# Computed mean nearest-neighbour distance and formation energy for crystals of three elements

The following table gives calculated values of mean nearest-neighbour distance and formation energy for 13 crystals of three elements. The calculations were carried out in VASP at the PBE level. The mean atomic mass listed for each crystal follows from its formula alone and does not come from the calculations.

| crystal | mean nearest-neighbour distance (Å) | formation energy (eV/atom) | mean atomic mass (u) |
|---|---|---|---|
| SrMnO3 (I4/mcm) | 2.0592 | -2.278 | 38.1 |
| SrInBi (P6_3/mmc) | 3.3836 | -0.468 | 137.1 |
| Cd5HgS6 (Cm) | 2.5707 | -0.548 | 79.6 |
| TiNbN2 (Imma) | 2.1538 | -1.305 | 42.2 |
| Hg5Te4S (I4/mmm) | 2.8937 | 0.013 | 154.5 |
| Na2ZnS2 (Ibam) | 2.5445 | -0.982 | 35.1 |
| TaAsP (P4/mmm) | 2.7056 | -0.339 | 95.6 |
| TiSiO4 (Cc) | 1.6906 | -2.901 | 23.3 |
| ZrHfO4 (P2_12_12) | 2.0513 | -3.491 | 55.6 |
| TlO4F (F-43m) | 2.1252 | 1.053 | 47.9 |
| In2PdSn (P3m1) | 2.9264 | -0.154 | 113.7 |
| NbWSe4 (Cmmm) | 2.5318 | -0.356 | 98.8 |
| TiVO4 (P2) | 1.7860 | -2.683 | 27.1 |

Crystals with a higher mean atomic mass tend to have a larger mean nearest-neighbour distance as well, although the trend is not strict. Not all crystals follow the trend, as ZrHfO4 and Na2ZnS2 show. The mean atomic mass is higher for ZrHfO4 (55.6 u versus 35.1 u), but the mean nearest-neighbour distance of ZrHfO4, 2.0513 Å, is smaller than that of Na2ZnS2, 2.5445 Å. A second departure from this tendency appears for NbWSe4 and Cd5HgS6: although NbWSe4 has the higher mean atomic mass (98.8 u against 79.6 u), its mean nearest-neighbour distance of 2.5318 Å is smaller than the 2.5707 Å found for Cd5HgS6. Of all the crystals listed, SrInBi shows the largest mean nearest-neighbour distance (3.3836 Å) and TiSiO4 the smallest (1.6906 Å).